We calculated the band gap, ionisation energy and electron affinity of 9 films that contain oxygen with PBE+D3(BJ), using VASP, and collected the results in the table below. For the structures, we relied on a prior relaxation with PBEsol.

| crystal | crystal structure | film | band gap (eV) | ionisation energy (eV) | electron affinity (eV) |
|---|---|---|---|---|---|
| GeO2(110) | rutile | 15.7 Å | 1.5 | 7.761 | 6.30 |
| GeSnO4(001) | P2_1/c | 4.9 Å | 1.1 | 7.343 | 6.25 |
| Ag2O(111) | Pn-3m | 10.9 Å | 0.4 | 4.947 | 4.53 |
| SiO2(100) | P4_32_12 | 12.6 Å | 2.5 | 6.831 | 4.34 |
| ZnO(001) | rock salt | 6.4 Å | 0.8 | 5.033 | 4.27 |
| Bi2SO2(100) | I4/mmm | 3.8 Å | 1.7 | 4.940 | 3.24 |
| MgGe3SnO8(100) | – | 10 Å, Sn at the surface | 3.4 | 6.062 | 2.67 |
| Bi2O3(0001) | R-3c | 4.6 Å | 1.9 | 4.559 | 2.62 |
| LaAgO2(11-20) | R-3m | 3.8 Å | 2.8 | 4.624 | 1.85 |

Looking at the ionisation energy, GeO2(110) comes out on top with 7.761 eV, and Bi2O3(0001) comes last with 4.559 eV. There is a tendency for a larger electron affinity to come with a higher ionisation energy, with some exceptions. For Ag2O(111) against MgGe3SnO8(100) it works the other way: the larger electron affinity belongs to Ag2O(111) (4.53 eV against 2.67 eV), but the ionisation energy of Ag2O(111) is lower (4.947 eV against 6.062 eV). On average, the ionisation energy is 7.055 eV for the 3 crystals that contain germanium and 5.156 eV for all others.